**Calculated degree of spin polarisation near the Fermi level and maximum atomic spin moment for crystals of space group P-6m2**

Below you find the degree of spin polarisation near the Fermi level and maximum atomic spin moment of 7 crystals of space group P-6m2. None of these values were measured. They were calculated with PBEsol in Quantum ESPRESSO.

```
crystal   degree of spin polarisation (%)  max. spin moment of an atom (μB)
MnZnO2                                 80                               3.9
FeNiPt2                                60                               2.9
FeCo2Pt                                67                               2.5
FeCo2Pd                                70                               2.5
FeCo2Ni                                61                               2.3
Y2CrCoO6                                4                               2.2
LaNi4Cu                                34                               0.2
```

Now compare the degree of spin polarisation near the Fermi level with the maximum atomic spin moment. Crystals with a higher degree of spin polarisation near the Fermi level mostly have a larger maximum atomic spin moment as well. This is a tendency, not a strict rule. Not every crystal follows this trend. Compare FeCo2Pt with FeNiPt2. FeCo2Pt has the higher degree of spin polarisation near the Fermi level of the two, 67 % against 60 %. Yet its maximum atomic spin moment is smaller, 2.5 μB against 2.9 μB. Let us start with the maximum atomic spin moment. MnZnO2 has the largest maximum atomic spin moment in the table, at 3.9 μB. LaNi4Cu has the smallest, at 0.2 μB.